The table lists the densities of 13 crystals that contain titanium, calculated with LDA in the unnamed plane-wave code. Unlike the other columns, the mean atomic mass follows from the formula alone.

```
crystal   structure  density (g/cm³)  mean atomic mass (u)
LaTi      CsCl type             6.41                  93.4
TiAl3        I4/mmm             3.53                  32.2
TiSi           Cmmm             4.58                  38.0
TiZn      CsCl type             6.54                  56.6
Ti3Zn    Cu3Au type             5.81                  52.2
TiRh      CsCl type             8.87                  75.4
TiC       rock salt             5.14                  29.9
TiSe2     CdI2 type             5.75                  68.6
TiPt      CsCl type            13.35                 121.5
TiBr2     CdI2 type             5.34                  69.2
TiPd      CsCl type             8.57                  77.1
TiNi      CsCl type             6.99                  53.3
TiAl      CsCl type             4.08                  37.4
```

Ranked by density, the crystals largely follow the same ranking in mean atomic mass, but the match is not exact. One exception is TiNi compared with TiBr2. Its density of 6.99 g/cm³ exceeds the 5.34 g/cm³ of TiBr2, while its mean atomic mass of 53.3 u is lower than the 69.2 u of TiBr2. With a volume per atom of 21.5 Å³, the atoms of TiBr2 occupy more space than those of TiNi, which need 12.7 Å³. This outweighs their larger mass and makes TiBr2 the less dense crystal. The density increases monotonically along the group series TiNi 6.99 g/cm³, TiPd 8.57 g/cm³, TiPt 13.35 g/cm³.